Listed below are the band gap and effective electron mass of 8 crystals of space group P4/nmm, as calculated with LDA (VWN) in FLEUR. The geometries come from an earlier relaxation with PBEsol.

| crystal | band gap (eV) | electron mass (mₑ) |
|---|---|---|
| KMgAs | 1.068 | 0.1 |
| NaLiSe | 2.346 | 0.2 |
| KNaSe | 1.869 | 0.3 |
| BaAgSF | 1.377 | 0.3 |
| NaCaSb | 0.904 | 0.4 |
| BaCuSF | 1.460 | 0.5 |
| SrClF | 5.590 | 0.5 |
| LaCuSeO | 1.415 | 0.6 |

At the top end of the band gap range stands SrClF with 5.590 eV. The bottom end is NaCaSb with 0.904 eV. As far as this table goes, band gap does not follow effective electron mass in any clear way. Averaged over the 3 crystals that contain fluorine, the band gap is 2.809 eV, against 1.520 eV for the rest. Usually, LDA (VWN) underestimates band gaps relative to measured ones. Not all of the crystals here are known to be makeable, and calculations like these cannot show it. Some exist only on paper.